The table covers 10 crystals that contain germanium. Each row gives the bulk modulus, Young's modulus and volume per atom as calculated with PBEsol in Quantum ESPRESSO.

```
crystal           structure  bulk modulus (GPa)  Young's modulus (GPa)  volume per atom (Å³)
SiGe2PbO8              Cmmm              208.27                 275.32                 10.05
TiGeO4                 Cmmm              228.75                 309.93                  9.93
HfGeO4                 P2/c              181.59                 152.22                 12.17
GeC3O8                   C2               91.54                 181.04                  8.87
GeSnS4                  I-4               16.78                  25.19                 25.47
SrGe2PbO6             Fm-3m              180.44                 292.30                 11.19
KGeI3      cubic perovskite               21.06                  28.86                 39.74
CsGeCl3                 R3m               13.19                  24.32                 29.48
NaAlGe         half-Heusler               47.98                  81.70                 20.91
SiGeSn2O8             I-4m2              197.91                 213.08                 11.10
```

The extremes of the volume per atom are KGeI3 at 39.74 Å³ and GeC3O8 at 8.87 Å³. There is a tendency for the volume per atom to be smaller where the Young's modulus is higher.

SrGe2PbO6 and GeC3O8 go against this: the Young's modulus of SrGe2PbO6 is higher (292.30 GPa against 181.04 GPa), yet its volume per atom is larger (11.19 Å³ against 8.87 Å³). The mean volume per atom is 10.55 Å³ among the 6 crystals that contain oxygen and 28.90 Å³ among the others.